We use VASP 6.6.1 with PBE to calculate the formation energy, density of states near the Fermi level and volume per atom of 17 crystals of space group R3m that contain lead. The table shows the results.

| crystal | formation energy (eV/atom) | DOS within 0.2 eV of the Fermi level (states/eV per atom) | volume per atom (Å³) |
|---|---|---|---|
| Si5Pb3 | 0.378 | 0.102 | 28.0 |
| BePbAs2 | 0.061 | 0.128 | 24.2 |
| Si3Sn2Pb3 | 0.335 | 0.139 | 32.4 |
| SiGe2Pb | 0.237 | 0.160 | 27.3 |
| GeSn2Pb | 0.123 | 0.171 | 35.2 |
| Ge3SnPb4 | 0.227 | 0.202 | 35.1 |
| Ge2SnPb2 | 0.215 | 0.236 | 34.0 |
| Si4Ge4PbC | 0.402 | 0.236 | 21.3 |
| Li4Au2SnPb | −0.473 | 0.257 | 18.2 |
| SiSn2Pb7 | 0.273 | 0.281 | 39.9 |
| Li4CdPdPb2 | −0.352 | 0.286 | 19.2 |
| Li4AlAu2Pb | −0.465 | 0.290 | 16.9 |
| ZrRuPb2O6 | −1.736 | 0.296 | 13.7 |
| GeSnPb8 | 0.246 | 0.297 | 41.1 |
| SnPbBiP | 0.231 | 0.413 | 34.9 |
| Ni3PtPb4 | 0.121 | 0.534 | 19.9 |
| Pd5SnPb | −0.262 | 0.554 | 18.4 |

GeSnPb8 has the largest volume per atom in the table (41.1 Å³), and ZrRuPb2O6 has the smallest volume per atom (13.7 Å³). Crystals with a larger volume per atom tend to have a higher formation energy as well. Compared with Si4Ge4PbC, GeSn2Pb goes against the trend. It has a larger volume per atom, 35.2 Å³ instead of 21.3 Å³, and still its formation energy of 0.123 eV/atom is lower than the 0.402 eV/atom of Si4Ge4PbC. We find a further exception in Ge3SnPb4 and Si5Pb3. Although Ge3SnPb4 has the larger volume per atom (35.1 Å³ for Ge3SnPb4, 28.0 Å³ for Si5Pb3), its formation energy of 0.227 eV/atom is lower than the 0.378 eV/atom of Si5Pb3. For the volume per atom, we find a mean of 18.1 Å³ among the 3 crystals that contain lithium and a mean of 29.0 Å³ among the others.